We calculated the bulk modulus, Poisson's ratio, longitudinal speed of sound and shear modulus of 6 crystals of the CsCl type with PBE, using the unnamed plane-wave code, and list them in the following table.

| crystal | bulk modulus (GPa) | Poisson's ratio | longitudinal speed of sound (km/s) | shear modulus (GPa) |
|---|---|---|---|---|
| MgAg | 63.64 | 0.312 | 4.1 | 27 |
| TiRu | 214.68 | 0.284 | 6.5 | 108 |
| CaAg | 36.30 | 0.304 | 3.5 | 16 |
| ScPt | 138.18 | 0.362 | 4.2 | 42 |
| ScCu | 88.91 | 0.303 | 5.2 | 40 |
| AlRh | 195.72 | 0.298 | 6.3 | 91 |

The highest Poisson's ratio in the table belongs to ScPt (0.362), the lowest Poisson's ratio to TiRu (0.284). The longitudinal speed of sound is usually lower where the Poisson's ratio is higher. The trend does not hold for ScPt and CaAg, among others: ScPt has the higher Poisson's ratio of the two (0.362 against 0.304) but a higher longitudinal speed of sound (4.2 km/s against 3.5 km/s). The Poisson's ratio of CaAg (0.304) is close to that of ScCu (0.303), yet their longitudinal speed of sound values differ clearly (3.5 km/s and 5.2 km/s).